### Data brief on crystals of space group P3m1: Young's modulus, density, elastic constant C13 and bulk modulus

For 14 crystals of space group P3m1, I give the Young's modulus, density, elastic constant C13 and bulk modulus below. These are calculated values, obtained with PBEsol as implemented in the unnamed plane-wave code.

```
crystal      Young's modulus (GPa)  density (g/cm³)  C13 (GPa)  bulk modulus (GPa)
Si7GeC8                        424            3.603         58               217.5
TiMoN                          341            7.312        159               246.8
ZrHfCO                         325           10.199        115               218.4
TiTa3Al2C2                     317            9.941        114               191.4
AlCuIrRu                       283           11.922        140               224.9
TaSi2C3                        261            6.543        102               213.7
ScGa5N6                        206            5.585        100               177.3
ZrCdN2                         158            7.062         99               175.8
MgGePN                         103            3.522         32                81.6
TiCrSiC3                       102            4.029        115               189.4
Ge11Pb                          89            5.767         30                61.4
SrZnCdAs2                       67            5.869         34                56.5
MgGeSbN                         55            4.719         27                55.1
Zn5CdTe3Se3                     55            5.632         33                53.0
```

Crystals with a higher elastic constant C13 mostly have a higher bulk modulus as well, though not in every case. TiCrSiC3 and Si7GeC8 do not fit the tendency. With 115 GPa against 58 GPa, TiCrSiC3 has the higher elastic constant C13, while its bulk modulus of 189.4 GPa is lower than the 217.5 GPa of Si7GeC8. I find another exception in SrZnCdAs2 and MgGePN: SrZnCdAs2 has the higher elastic constant C13 of the two (34 GPa versus 32 GPa) and still shows a lower bulk modulus (56.5 GPa versus 81.6 GPa).